# Results for crystals of space group Pnnm: minimum direct gaps

We calculate the minimum direct gaps of 9 crystals of space group Pnnm with HSEsol in VASP, and the table below gives the results. The crystal structures come from an earlier relaxation with PBEsol. We add the mean atomic mass from the formula. It is not a result of the calculations.

| crystal | minimum direct gap (eV) | mean atomic mass (u) |
|---|---|---|
| CaCl2 | 7.00 | 36.99 |
| MgCl2 | 6.30 | 31.74 |
| AlGaCu2O4 | 3.07 | 35.97 |
| RuSe2 | 1.90 | 86.34 |
| RuP2 | 1.78 | 54.34 |
| LiCuS2 | 1.72 | 33.65 |
| OsAs2 | 1.60 | 113.36 |
| RuAs2 | 1.40 | 83.64 |
| OsSe2 | 1.17 | 116.06 |

The minimum direct gap is largest for CaCl2, at 7.00 eV, and smallest for OsSe2, at 1.17 eV. Sorting the rows by mean atomic mass shows that the minimum direct gap mostly drops along the way, so a higher mean atomic mass tends to mean a smaller minimum direct gap. CaCl2 and LiCuS2 go against this tendency: CaCl2 has the higher mean atomic mass (36.99 u against 33.65 u), yet its minimum direct gap is larger, 7.00 eV against 1.72 eV.